The following table gives the formation energy and Fermi velocity for 9 crystals that contain mercury. The values are results of PBEsol calculations run in VASP.

| crystal | structure | formation energy (eV/atom) | mean Fermi velocity (×10⁵ m/s) |
|---|---|---|---|
| FeNiHgPb | P4mm | 0.400 | 2.757 |
| Ta2HgMo | Heusler | 0.283 | 2.816 |
| CuHg3 | Fm-3m | 0.224 | 10.427 |
| HgSnBi2 | R3m | 0.140 | 5.664 |
| Hg2AsI | R-3m | −0.049 | 5.928 |
| GaHgTe2 | R-3m | −0.167 | 10.370 |
| AgHgBr2 | R3m | −0.234 | 2.484 |
| HgO | I4/mmm | −0.236 | 3.213 |
| HgSnSe2 | P4/mmm | −0.290 | 8.350 |

The crystals FeNiHgPb and HgSnSe2 mark the two ends of the range in formation energy, with 0.400 eV/atom and −0.290 eV/atom, respectively. Knowledge of the Fermi velocity of a crystal in this table gives little indication of its formation energy. The crystals CuHg3 and GaHgTe2 have nearly the same Fermi velocity (10.427 ×10⁵ m/s and 10.370 ×10⁵ m/s) but clearly different values of formation energy (0.224 eV/atom and −0.167 eV/atom).